The 9 point defects in crystals that contain aluminium below are listed with their outward shift of the neighbours, maximum shift of a host atom and maximum gap near the Fermi level, computed by PBEsol in VASP 6.6.1.

| crystal | crystal structure | defect | mean outward shift of neighbours (Å) | max. shift of a host atom (Å) | max. gap near the Fermi level (eV) |
|---|---|---|---|---|---|
| Al4SbAs2P | Pmm2 | Sb vacancy, cell of 31 atoms | −0.3 | 0.641 | 0.3 |
| Al2GaSb3 | Cm | Ga vacancy, cell of 35 atoms | −0.3 | 0.382 | 0.5 |
| Al3In2As5 | R3m | In-on-Al antisite (site 2 of 3), cell of 30 atoms | 0.1 | 0.147 | 0.6 |
| ScAl2GaN4 | P3m1 | N vacancy (next to 3 Ga and 1 Sc), cell of 31 atoms | −0.1 | 0.157 | 1.0 |
| AlInCu2O4 | R-3m | In vacancy, cell of 31 atoms | 0.1 | 0.203 | 1.2 |
| AlInO3 | Cm | In vacancy (4-fold site), cell of 29 atoms | 0.1 | 0.344 | 1.8 |
| Al5InN6 | Cm | N vacancy (site 5 of 6), cell of 23 atoms | 0.0 | 0.088 | 2.2 |
| Ga3AlN4 | Pm | Al-on-Ga antisite (site 1 of 3), cell of 32 atoms | 0.0 | 0.051 | 2.5 |
| AlGaO3 | Cm | Al-on-Ga antisite (6-fold site), cell of 30 atoms | −0.1 | 0.077 | 3.2 |

A larger maximum gap near the Fermi level mostly goes with a smaller maximum shift of a host atom in these crystals. An exception is the In vacancy in AlInO3: its maximum gap near the Fermi level is larger than that of the In-on-Al antisite in Al3In2As5 (1.8 eV against 0.6 eV), yet its maximum shift of a host atom is larger (0.344 Å against 0.147 Å). Crystals that contain oxygen (3 in the table) average 2.1 eV in maximum gap near the Fermi level, against 1.2 eV for the others. No crystal in the table exceeds the Al-on-Ga antisite in AlGaO3 in maximum gap near the Fermi level (3.2 eV), and none falls below the Sb vacancy in Al4SbAs2P (0.3 eV).